## Fermi velocity, density and density of states near the Fermi level of crystals of space group F-43m

The table lists the Fermi velocity, density and density of states near the Fermi level of 9 crystals of space group F-43m. All values were calculated with PBE in GPAW.

| crystal | mean Fermi velocity (×10⁵ m/s) | density (g/cm³) | DOS within 0.2 eV of the Fermi level (states/eV per atom) |
|---|---|---|---|
| K2InTl | 5.62 | 4.9 | 0.242 |
| Li2InPd | 8.66 | 5.9 | 0.384 |
| Mg2AgGe | 8.36 | 4.9 | 0.486 |
| GaNiCuPd | 5.52 | 9.5 | 0.545 |
| Ni2PdSn | 5.02 | 9.9 | 0.681 |
| TiTaCuRu | 2.64 | 10.7 | 0.810 |
| AlNiWMo | 3.03 | 10.5 | 0.851 |
| TiCu2Pt | 3.34 | 10.9 | 0.867 |
| TiCu2Ag | 3.04 | 8.0 | 0.873 |

The density and the Fermi velocity tend to move in opposite directions. A higher density mostly goes with a lower Fermi velocity. Ni2PdSn is an exception. Its density is higher than that of TiCu2Ag (9.9 g/cm³ against 8.0 g/cm³). But its Fermi velocity is higher: 5.02 ×10⁵ m/s against 3.04 ×10⁵ m/s.